**Calculated formation energy, mean nearest-neighbour distance and density for crystals that contain tin**

The table below gives the formation energy, mean nearest-neighbour distance and density of 9 crystals that contain tin, calculated with PBE+D3(BJ) in CP2K.

| crystal | structure | formation energy (eV/atom) | mean nearest-neighbour distance (Å) | density (g/cm³) |
|---|---|---|---|---|
| GeSnO4 | I4_1md | −1.53 | 1.94 | 6.320 |
| SnO2 | C2/c | −1.22 | 2.00 | 5.388 |
| SrCaSnPbO6 | Cm | −2.02 | 2.16 | 6.497 |
| GeSnS4 | I4_1/a | −0.39 | 2.29 | 3.745 |
| SnS2 | P6_3mc | −0.49 | 2.60 | 4.498 |
| GeSn | R3m | 0.09 | 2.64 | 5.298 |
| GeSn | wurtzite | 0.06 | 2.67 | 5.402 |
| GeSn3 | P3m1 | 0.07 | 2.72 | 5.481 |
| In2AgSn2 | I4mm | 0.02 | 3.14 | 7.746 |

The formation energy runs from −2.02 eV/atom for SrCaSnPbO6 up to 0.09 eV/atom for GeSn (R3m). A higher formation energy usually goes with a larger mean nearest-neighbour distance in this table. This is a tendency, and it has exceptions. The tendency does not hold everywhere. Take GeSn (R3m) and In2AgSn2: GeSn (R3m) has the higher formation energy, 0.09 eV/atom against 0.02 eV/atom, but its mean nearest-neighbour distance of 2.64 Å is smaller than the 3.14 Å of In2AgSn2.